The table below lists the density and Poisson's ratio of 12 crystals that contain carbon, calculated with PET-OMAD-S in UPET.

| crystal | structure | density (g/cm³) | Poisson's ratio |
|---|---|---|---|
| ZrHf4C5 | C2/m | 11.64 | 0.22 |
| Si3GeC2 | I-4m2 | 3.79 | 0.28 |
| TaNbCN | P4/mmm | 11.62 | 0.29 |
| Nb3CN2 | C2/m | 8.22 | 0.30 |
| VMo3C2 | Pc | 8.50 | 0.28 |
| Hf3NbC4 | Pm-3m | 11.81 | 0.23 |
| NbVC2 | C2/m | 7.02 | 0.27 |
| ZrMoCN | R3m | 8.03 | 0.26 |
| Si7C | Pm | 2.52 | 0.26 |
| TiNbC | R3m | 6.33 | 0.36 |
| Ti3CN2 | Immm | 5.37 | 0.22 |
| W2C | Pbcn | 17.04 | 0.32 |

TaNbCN and Hf3NbC4 have nearly the same density (11.62 g/cm³ and 11.81 g/cm³), yet their Poisson's ratio differs clearly (0.29 against 0.23). No clear connection between the density and the Poisson's ratio can be discerned in these data.